The numbers in this table are calculated, not measured: Fermi velocity, density, lattice parameter a and formation energy for 10 crystals of space group P4mm, from LDA runs in VASP.

```
crystal   mean Fermi velocity (×10⁵ m/s)  density (g/cm³)  a (Å)  formation energy (eV/atom)
NbPtIrRu                            4.07            16.30  2.723                       -0.20
TaAlCoPt                            3.62            14.29  2.793                       -0.68
NbCuPtRu                            3.45            13.18  3.193                       -0.26
TiNbPtRu                            3.62            12.06  2.911                       -0.59
NbAlPtRu                            4.06            11.89  2.883                       -0.65
Ti2CuPt                             3.51            10.32  3.134                       -0.50
TiCu2Mo                             2.27             8.46  3.119                        0.10
TiCoCu2                             2.96             8.28  3.011                       -0.14
CoNiSiGe                            3.59             7.82  3.130                       -0.40
AlCuO2                              1.77             5.02  3.579                       -1.61
```

There is a general tendency for a higher Fermi velocity to come with a smaller lattice parameter a. NbCuPtRu and TiCu2Mo don't fit this. The Fermi velocity of NbCuPtRu is higher (3.45 ×10⁵ m/s vs. 2.27 ×10⁵ m/s), but its lattice parameter a of 3.193 Å is larger than the 3.119 Å of TiCu2Mo. Mean Fermi velocity: 3.72 ×10⁵ m/s for the 6 crystals that contain platinum, 2.65 ×10⁵ m/s for all others. Calculations of this kind don't show whether all of these crystals can be made, and some exist only on paper.